The table lists outward shift of the neighbours and density of states near the Fermi level for 12 point defects in crystals that contain copper. All values were calculated with r2SCAN in the unnamed plane-wave code.

| crystal | crystal structure | defect | mean outward shift of neighbours (Å) | DOS within 0.4 eV of the Fermi level (states/eV per atom) |
|---|---|---|---|---|
| TiCuW | P3m1 | Cu-on-W antisite, cell of 27 atoms | 0.006 | 1.018 |
| CuIr | R-3m | Ir vacancy, cell of 31 atoms | -0.031 | 0.947 |
| Ni2Cu7 | P-31m | Ni-on-Cu antisite (next to 6 Cu and 6 Ni), cell of 27 atoms | -0.011 | 0.584 |
| La2CuIr4Si3 | P-4m2 | Ir vacancy (site 2 of 3), cell of 29 atoms | -0.058 | 0.492 |
| TlCu2Te2 | I4/mmm | Tl-on-Cu antisite, cell of 25 atoms | 0.196 | 0.362 |
| Cu3AuSn4 | P2/m | Sn-on-Cu antisite (site 1 of 3), cell of 32 atoms | 0.178 | 0.336 |
| Al4CuPt | R-3m | Al vacancy (10-fold site), cell of 23 atoms | 0.013 | 0.336 |
| Cu3AsS4 | P-43m | S vacancy, cell of 31 atoms | 0.392 | 0.325 |
| Cu5AgSn2 | Pmm2 | Sn vacancy (site 1 of 2), cell of 31 atoms | -0.126 | 0.273 |
| Cu | fcc | Cu vacancy, cell of 26 atoms | -0.024 | 0.259 |
| Al3NiCu2 | P2/m | Al vacancy (next to 6 Cu and 2 Ni), cell of 23 atoms | -0.153 | 0.244 |
| Li4CuAgBi2 | R3m | Li-on-Ag antisite, cell of 32 atoms | 0.013 | 0.044 |

At 1.018 states/eV per atom, the Cu-on-W antisite in TiCuW has the highest density of states near the Fermi level in the table. At the other end stands the Li-on-Ag antisite in Li4CuAgBi2, with 0.044 states/eV per atom. No clear link between the density of states near the Fermi level and the outward shift of the neighbours appears in these data.